For 9 crystals that contain aluminium, the formation energies were calculated with r2SCAN using GPAW, and the results are given in the following table. The column of mean atomic mass followed from the formula alone and was not part of the calculated results.

```
crystal              formation energy (eV/atom)  mean atomic mass (u)
NbAl5 (P6_322)                           -0.235                    38
Al2GaAs3 (P3m1)                          -0.574                    58
AlGaRh2 (Heusler)                        -0.949                    76
AlRh3 (P6_3/mmc)                         -0.493                    84
Al2Ga (Cmcm)                              0.067                    41
Al2InSb3 (P3m1)                          -0.255                    89
Zr2Al3C4 (P6_3/mmc)                      -0.655                    35
ZnAl2In2CdO8 (Imm2)                      -2.180                    42
Al4InSb4P (I-4)                          -0.337                    74
```

Of the crystals in the table, Al2Ga had the highest formation energy, at 0.067 eV/atom, and ZnAl2In2CdO8 the lowest, at -2.180 eV/atom. No clear relation between the mean atomic mass and the formation energy was apparent in this table.